We report the band gaps of 6 crystals of space group Imm2 that contain selenium, calculated at the PW91 level with FLEUR. The calculations employ structures relaxed in advance with PBEsol. The column for mean atomic mass is taken from the formula and is not a result of the calculations.

```
crystal       band gap (eV)  mean atomic mass (u)
MgCd2SeS2             1.577                  65.4
Cd2HgSeS2             0.284                  94.8
Sn2Pb3Te3Se2          0.000                 140.0
ZnCd2SeS2             1.120                  72.2
BeCd2SeS2             1.629                  62.8
Mg2Hg3Se5             0.274                 104.5
```

Values of the band gap range from 0.000 eV for Sn2Pb3Te3Se2 to 1.629 eV for BeCd2SeS2. The mean atomic mass and the band gap place the crystals in strictly opposite orders.